The table lists the elastic constant C44, elastic constant C11, volume per atom and minimum optical phonon frequency of 8 crystals of space group R3m. All values were calculated with PET-MAD-S 1.6 in UPET.

| crystal | C44 (GPa) | C11 (GPa) | volume per atom (Å³) | min. optical phonon at Γ (cm⁻¹) |
|---|---|---|---|---|
| Hf2Ti2C3N | 186.81 | 465.40 | 11.177 | 90.80 |
| TiAlN2 | 90.01 | 353.87 | 11.280 | 212.64 |
| InAlN2 | 68.06 | 296.56 | 12.889 | 149.57 |
| Si9Ge5 | 44.86 | 156.08 | 21.030 | 45.62 |
| In5As2P2N | 26.26 | 107.98 | 24.518 | 34.18 |
| Al5Sb3P2 | 29.92 | 104.64 | 25.730 | 41.17 |
| Zn5Te3Se2 | 24.05 | 91.47 | 26.169 | 34.12 |
| GaInBiAs | 23.11 | 86.81 | 30.163 | 41.76 |

Of all entries, GaInBiAs has the largest volume per atom: 30.163 Å³. At the other end is Hf2Ti2C3N, with 11.177 Å³. The volume per atom and the elastic constant C11 give opposite sequences of crystals, without exception. The mean volume per atom is 14.966 Å³ for the 4 crystals that contain nitrogen, and 25.773 Å³ for the rest.